## Films with (001) faces: work function, mean nearest-neighbour distance and surface energy

For 13 films with (001) faces, the table gives work function, mean nearest-neighbour distance and surface energy. The values come from PBE calculations run in VASP 6.6.1.

| crystal | crystal structure | film | work function (eV) | mean nearest-neighbour distance (Å) | surface energy (J/m²) |
|---|---|---|---|---|---|
| Rh(001) | fcc | 9.6 Å | 5.082 | 2.6590 | 2.37 |
| LaSe(001) | rock salt | 12.2 Å | 2.456 | 2.9968 | 0.49 |
| TiMo(001) | P2_1/m | 10.1 Å | 3.408 | 2.5676 | 2.22 |
| Cu2Ru(001) | I4/mmm | 11.6 Å | 4.705 | 2.5629 | 1.61 |
| YSb(001) | rock salt | 15.5 Å | 4.131 | 3.0612 | 0.53 |
| CaAg(001) | Cmcm | 11.7 Å | 3.108 | 3.0124 | 0.65 |
| TaB(001) | rock salt | 4.6 Å | 4.565 | 2.3140 | 2.35 |
| Pt(001) | fcc | 11.9 Å | 5.678 | 2.7802 | 1.86 |
| EuS(001) | rock salt | 8.8 Å | 2.412 | 2.8814 | 0.47 |
| OsSi(001) | P2_13 | 4.8 Å | 4.965 | 2.4447 | 2.42 |
| IrO2(001) | rutile | 8.0 Å | 5.070 | 1.9419 | 2.42 |
| In(001) | fcc | 9.6 Å | 3.939 | 3.3778 | 0.33 |
| ScZn2(001) | I4_1/amd | 5.9 Å | 3.286 | 2.7405 | 0.88 |

Pt(001) and EuS(001) mark the two ends of the range in work function, with 5.678 eV and 2.412 eV. Crystals with a larger work function mostly have a higher surface energy as well. Pt(001) and OsSi(001) go against this: Pt(001) has the larger work function of the two (5.678 eV against 4.965 eV), yet its surface energy is lower, 1.86 J/m² against 2.42 J/m².